**Calculated degree of spin polarisation near the Fermi level, maximum atomic spin moment and density of states near the Fermi level of crystals of space group P-4m2**

For 7 crystals of space group P-4m2, the degree of spin polarisation near the Fermi level, maximum atomic spin moment and density of states near the Fermi level listed here come from calculations with PW91, carried out in FLEUR MaX-R8.1. All values refer to crystal structures that were relaxed beforehand with PBEsol. Unlike the other columns, the mean atomic mass needs no calculation of this kind, since it comes straight from the formula.

\begin{tabular}{lrrrr}
\hline
crystal & mean atomic mass (u) & degree of spin polarisation (\%) & max. spin moment of an atom (μB) & DOS within 0.2 eV of the Fermi level (states/eV per atom) \\
\hline
Co3Ni3Cu2 & 60 & 74 & 1.695 & 1.3 \\
FeCo3Ni3Pd & 64 & 69 & 2.610 & 1.1 \\
MnAl2FeSn2 & 67 & 58 & 2.088 & 0.7 \\
Fe2Co3Ni3 & 58 & 49 & 2.725 & 0.7 \\
Mn2TeSe & 79 & 37 & 4.206 & 0.5 \\
Zr2FeBiTe2 & 117 & 12 & 2.459 & 0.8 \\
Co3Ni3Ru2 & 69 & 7 & 1.252 & 1.5 \\
\hline
\end{tabular}

In most cases, the crystals with the larger maximum atomic spin moment turn out to be the ones with the lower density of states near the Fermi level. Not every crystal follows suit. Although FeCo3Ni3Pd exceeds MnAl2FeSn2 in maximum atomic spin moment, with 2.610 μB against 2.088 μB, its density of states near the Fermi level of 1.1 states/eV per atom is higher than that of MnAl2FeSn2, which is 0.7 states/eV per atom. The largest maximum atomic spin moment in the table belongs to Mn2TeSe, at 4.206 μB, while Co3Ni3Ru2 sits at the other end with 1.252 μB.